Summary of minimum direct gaps for crystals of three elements

The following table gives minimum direct gaps for 8 crystals of three elements. These are calculated values, obtained with Elk at the PBE level. The geometries used here are those obtained from an earlier relaxation with r2SCAN. The mean atomic mass is not a calculated result: it follows directly from the chemical formula.

```
crystal          structure  minimum direct gap (eV)  mean atomic mass (u)
YTaO4                P-4m2                     2.92                    56
SrSnO3    cubic perovskite                     2.20                    51
YNbO4                P-4m2                     2.12                    41
Be4TeSe3             P-43m                     2.05                    50
AlIn2P3               Imm2                     1.31                    58
BaSnO3    cubic perovskite                     1.29                    61
Ga2HgSe4               I-4                     1.00                    94
Cd4CCl4             I4/mmm                     0.98                    67
```

The minimum direct gap ranges from 0.98 eV for Cd4CCl4 to 2.92 eV for YTaO4. The data suggest that the mean atomic mass is generally lower for crystals with a larger minimum direct gap. Compare YTaO4 with YNbO4: minimum direct gap 2.92 eV against 2.12 eV, mean atomic mass 56 u against 41 u. Here the larger minimum direct gap comes with a higher mean atomic mass, contrary to the tendency.